For 10 crystals of two elements, the formation energy, shear modulus and maximum zone-centre phonon frequency without LO shift given below were obtained from PET-MAD-S 1.6 calculations performed with UPET 0.3.1.

| crystal | structure | formation energy (eV/atom) | shear modulus (GPa) | max. phonon at Γ, no LO shift (cm⁻¹) |
|---|---|---|---|---|
| BaBi2 | P6/mmm | −0.72 | 9 | 82.60 |
| ZnTe | P6_422 | −0.43 | 31 | 188.74 |
| MgAg2 | cubic Laves | −0.06 | 24 | 252.31 |
| PtRu7 | Fmm2 | 0.01 | 139 | 242.35 |
| CdSb4 | P2_1/c | 0.02 | 12 | 171.45 |
| InN | rock salt | 0.04 | 106 | 285.29 |
| Sn3Sb5 | P4mm | 0.04 | 18 | 154.69 |
| Si9C | R3m | 0.19 | 61 | 755.08 |
| Ru2W | cubic Laves | 0.41 | 118 | 329.84 |
| AuRu | WC type | 0.50 | 38 | 202.06 |

Among the crystals considered, PtRu7 has the highest shear modulus (139 GPa) and BaBi2 the lowest (9 GPa). Crystals with a higher maximum zone-centre phonon frequency without LO shift tend to have a higher shear modulus as well. An exception is Si9C: its maximum zone-centre phonon frequency without LO shift (755.08 cm⁻¹) is higher than that of PtRu7 (242.35 cm⁻¹), yet its shear modulus (61 GPa) is lower than that of PtRu7 (139 GPa). Averaged over the 3 crystals that contain ruthenium, the shear modulus is 98 GPa, and over the others 37 GPa.